### Table of defect formation energy and maximum shift of a host atom for point defects in crystals that contain iodine

For 7 point defects in crystals that contain iodine we calculated the defect formation energy and maximum shift of a host atom with PET-OMat-S+D3(BJ) in UPET, and the results are gathered in the table below.

\begin{tabular}{lrrrr}
\hline
crystal & crystal structure & defect & defect formation energy (eV) & max. shift of a host atom (Å) \\
\hline
CaMg2I6 & – & Mg vacancy, sheet, cell of 26 atoms & 4.62 & 1.971 \\
Ag4I3Cl & P3m1 & Cl-on-I antisite (site 2 of 3), cell of 32 atoms & -0.38 & 1.057 \\
BiI & C2/m & I vacancy (site 2 of 2), cell of 23 atoms & 1.05 & 0.532 \\
Cs3Rb3IBr2Cl3 & Cmm2 & Cs vacancy (next to 2 Br, 4 Cl, 4 Cs, 2 I and 2 Rb), cell of 35 atoms & 3.05 & 0.432 \\
Pb2I3Cl & P3m1 & H interstitial, cell of 37 atoms & 1.45 & 0.182 \\
CsGeIBr2 & Amm2 & Br-on-I antisite, cell of 30 atoms & -0.41 & 0.126 \\
CuI & zinc blende & Cu vacancy, cell of 31 atoms & -1.33 & 0.125 \\
\hline
\end{tabular}

Sorting the table by maximum shift of a host atom shows the defect formation energy mostly rising with it, so crystals with a larger maximum shift of a host atom usually have a higher defect formation energy. The tendency does not hold for the Cl-on-I antisite in Ag4I3Cl and the Cs vacancy in Cs3Rb3IBr2Cl3. Although the maximum shift of a host atom of the Cl-on-I antisite in Ag4I3Cl is larger (1.057 Å against 0.432 Å), its defect formation energy is lower than that of the Cs vacancy in Cs3Rb3IBr2Cl3 (-0.38 eV against 3.05 eV). We consider only neutral defects, with energies taken for atoms exchanged with the pure elements.